### Lattice parameter a and band gap in a set of crystals of space group P6_3mc

This entry holds the lattice parameter a and band gap of 13 crystals of space group P6_3mc, as calculated with PBE+D3(BJ) in CP2K.

```
crystal   a (Å)  band gap (eV)
SiC       3.067          2.311
AlGa2N3   3.173          2.417
SnC       3.580          1.620
GaS       3.592          1.537
AlGa2P3   3.848          1.454
ZnHgS2    3.969          0.386
AlGa2As3  4.010          0.661
Ga2InAs3  4.114          0.000
BiTeCl    4.264          1.095
ZnTe      4.321          1.309
AlGa2Sb3  4.340          0.197
LiCuSb    4.375          0.000
AlGa2Bi3  4.508          0.000
```

Of all entries, AlGa2Bi3 shows the largest lattice parameter a (4.508 Å) and SiC the smallest (3.067 Å). Crystals with a larger band gap tend to have a smaller lattice parameter a, though not in every case. Compare ZnTe and ZnHgS2: band gap 1.309 eV and 0.386 eV, lattice parameter a 4.321 Å and 3.969 Å. Here the crystal with the larger band gap has the larger lattice parameter a, against the trend.